Results for crystals that contain gallium: band gaps

Calculated band gaps for 13 crystals that contain gallium are tabulated here. Method: HSE06@PBE, program: GPAW 26.7.0. Structures were relaxed beforehand with PBE. The atomic mass column is taken from the formula and was not calculated.

| crystal | structure | mean atomic mass (u) | band gap (eV) |
|---|---|---|---|
| AlGa4P5 | Cm | 46 | 2.301 |
| GaIn2N3 | Cc | 57 | 0.994 |
| Ga3InN4 | Pm | 48 | 1.897 |
| AlGa3Sb2P2 | Fmm2 | 68 | 0.814 |
| AlGa3P4 | P-4m2 | 45 | 2.277 |
| Al2GaPN2 | P2_1 | 30 | 3.599 |
| AlGaS3 | R32 | 39 | 2.155 |
| Al2GaN3 | Immm | 28 | 3.758 |
| Ga2InP3 | P3m1 | 58 | 1.542 |
| GaB2As3 | Imm2 | 53 | 1.176 |
| Al2Ga2AsP3 | Fmm2 | 45 | 2.161 |
| GaAlSb2 | R3m | 85 | 0.635 |
| Mg2Al3GaO8 | C2/m | 23 | 5.536 |

Where the mean atomic mass is higher, the band gap is smaller in most cases. AlGa4P5 and AlGaS3 run against this: AlGa4P5 has the higher mean atomic mass (46 u against 39 u), yet its band gap is larger, 2.301 eV against 2.155 eV. The band gap ranges from 0.635 eV for GaAlSb2 to 5.536 eV for Mg2Al3GaO8.